# The longitudinal speed of sound, transverse speed of sound and shear modulus of crystals of space group I-4

Below are the longitudinal speed of sound, transverse speed of sound and shear modulus of 10 crystals of space group I-4. All values come from calculations with PBEsol in VASP.

```
crystal      longitudinal speed of sound (km/s)  transverse speed of sound (km/s)  shear modulus (GPa)
RbK2TaO8                                  3.568                             1.892                 15.1
Cd2SiGeAs4                                4.436                             2.396                 30.5
YScV2O8                                   7.162                             3.475                 55.4
AlGaCu2Te4                                4.019                             2.138                 25.9
HgAl2Se4                                  3.450                             1.945                 20.2
InTlAg2S4                                 3.776                             1.643                 15.2
GaInCdSiAs4                               4.530                             2.502                 33.1
Ga4InAs5                                  4.689                             2.690                 39.0
Cd4TeSeS2                                 3.727                             1.719                 15.9
MgCdGe2As4                                4.414                             2.349                 26.8
```

Of the crystals in the table, YScV2O8 has the highest longitudinal speed of sound (7.162 km/s) and HgAl2Se4 has the lowest longitudinal speed of sound (3.450 km/s). The shear modulus mostly follows the longitudinal speed of sound: crystals with a higher longitudinal speed of sound generally show a higher shear modulus. An exception can be seen in InTlAg2S4 and HgAl2Se4. With a longitudinal speed of sound of 3.776 km/s against 3.450 km/s, InTlAg2S4 has the higher longitudinal speed of sound, and still its shear modulus is lower: 15.2 GPa against 20.2 GPa for HgAl2Se4.